Table of effective electron mass, effective hole mass and minimum direct gap for crystals of space group Imm2

This table collects our PBE results for the effective electron mass, effective hole mass and minimum direct gap of 14 crystals of space group Imm2. We run all calculations in VASP.

```
crystal      electron mass (mₑ)  hole mass (mₑ)  minimum direct gap (eV)
Mg3Zn5O8                   0.25           0.944                     1.65
AlGaBP3                    0.36           0.285                     0.84
AlGaTlP3                   0.07           0.153                     0.70
AlGa2SbP2                  0.10           0.161                     0.68
ScAlBi2O6                  0.67           1.287                     2.15
HfTi2GeO8                  0.90           2.081                     1.47
Y2Sc3In2N7                 0.31           0.462                     0.98
Si3Ge3N8                   0.38           0.766                     2.10
Al6BAs6P                   0.24           0.282                     0.97
YAlInN3                    0.15           0.425                     1.20
Sc2GaIn2Sb5                0.51           0.433                     0.57
ZrTiPb2O6                  0.93           0.553                     2.79
InBiTeS2                   0.90           1.316                     1.43
Zn3Cd4Se7                  0.07           0.202                     0.60
```

The minimum direct gap ranges from 0.57 eV for Sc2GaIn2Sb5 to 2.79 eV for ZrTiPb2O6. We see minimum direct gap and effective hole mass move together in most rows: a crystal with a larger minimum direct gap usually has a larger effective hole mass.

The tendency does not hold for ZrTiPb2O6 and HfTi2GeO8. Although ZrTiPb2O6 has the larger minimum direct gap of the two, 2.79 eV against 1.47 eV, its effective hole mass of 0.553 mₑ is smaller than the 2.081 mₑ of HfTi2GeO8. A second exception involves AlGaTlP3 and Sc2GaIn2Sb5: AlGaTlP3 has the larger minimum direct gap (0.70 eV against 0.57 eV), yet its effective hole mass is smaller than that of Sc2GaIn2Sb5 (0.153 mₑ against 0.433 mₑ). The mean minimum direct gap comes to 2.02 eV for the 4 crystals that contain oxygen and to 1.01 eV for the others.